Elastic constant C12, density, maximum zone-centre phonon frequency without LO shift and elastic constant C11 of crystals that contain germanium

Here are 8 crystals that contain germanium with their elastic constant C12, density, maximum zone-centre phonon frequency without LO shift and elastic constant C11. The values come from PBE calculations run in the unnamed plane-wave code.

| crystal | C12 (GPa) | density (g/cm³) | max. phonon at Γ, no LO shift (cm⁻¹) | C11 (GPa) |
|---|---|---|---|---|
| MoSiGe (I4mm) | 111.1 | 7.53 | 349.35 | 338 |
| TaGe (zinc blende) | 84.6 | 8.41 | 233.35 | 99 |
| BaSr2MgGe2O8 (P-3m1) | 55.9 | 5.04 | 793.55 | 149 |
| Ca2MgGe2Pb (P-4m2) | 41.8 | 4.44 | 226.06 | 50 |
| GePb2 (I-4m2) | 24.6 | 7.32 | 166.20 | 43 |
| Ge3Sn3As8 (R3) | 20.5 | 5.33 | 243.32 | 60 |
| Ge3Sb4 (P6_3/m) | 17.9 | 4.84 | 205.05 | 33 |
| CaMgGe (half-Heusler) | 15.5 | 2.90 | 217.69 | 92 |

Elastic constant C12 and density tend to move together here. The crystals with a higher elastic constant C12 mostly show a higher density. Compare BaSr2MgGe2O8 and GePb2: BaSr2MgGe2O8 has an elastic constant C12 of 55.9 GPa and GePb2 one of 24.6 GPa, so BaSr2MgGe2O8 has the higher elastic constant C12. Its density is lower, though: 5.04 g/cm³ for BaSr2MgGe2O8, 7.32 g/cm³ for GePb2.

Averaged over the 3 crystals that contain magnesium, the density is 4.13 g/cm³. For the rest it is 6.69 g/cm³. Of all the crystals here, CaMgGe has the lowest density, 2.90 g/cm³, and TaGe the highest, 8.41 g/cm³.